We calculated maximum atomic spin moment, density of states near the Fermi level and degree of spin polarisation near the Fermi level for 8 crystals that contain titanium with PBEsol, using Quantum ESPRESSO. The table gives the results. The underlying structures come from a prior relaxation with LDA. Mean atomic masses follow from the chemical formulas and are not results of the calculations.

| crystal | structure | max. spin moment of an atom (μB) | DOS within 0.2 eV of the Fermi level (states/eV per atom) | degree of spin polarisation (%) | mean atomic mass (u) |
|---|---|---|---|---|---|
| TiMnPb2O6 | P4/mmm | 2.36 | 0.145 | 94.7 | 61.3 |
| TiMn2AuO4 | Pmmm | 3.90 | 0.215 | 64.0 | 52.3 |
| La2TiMnO6 | Fm-3m | 1.13 | 0.285 | 94.5 | 47.7 |
| TiIn2CoO6 | P-6m2 | 1.03 | 0.309 | 58.0 | 43.2 |
| La2TiVO6 | Fm-3m | 0.92 | 0.416 | 24.3 | 47.3 |
| TiCrCN | P4/mmm | 1.60 | 0.626 | 46.1 | 31.5 |
| TiFeIrRe | P4mm | 1.58 | 0.714 | 25.6 | 120.5 |
| TiFeCoRe | P4mm | 1.62 | 1.256 | 26.4 | 87.2 |

The degree of spin polarisation near the Fermi level ranges from 24.3 % for La2TiVO6 to 94.7 % for TiMnPb2O6. Crystals with a higher degree of spin polarisation near the Fermi level mostly have a lower density of states near the Fermi level. One exception is TiFeCoRe compared with La2TiVO6: its degree of spin polarisation near the Fermi level is higher (26.4 % against 24.3 %), but its density of states near the Fermi level is higher (1.256 states/eV per atom against 0.416 states/eV per atom). The 3 crystals that contain manganese have a mean degree of spin polarisation near the Fermi level of 84.4 %, the others one of 36.1 %.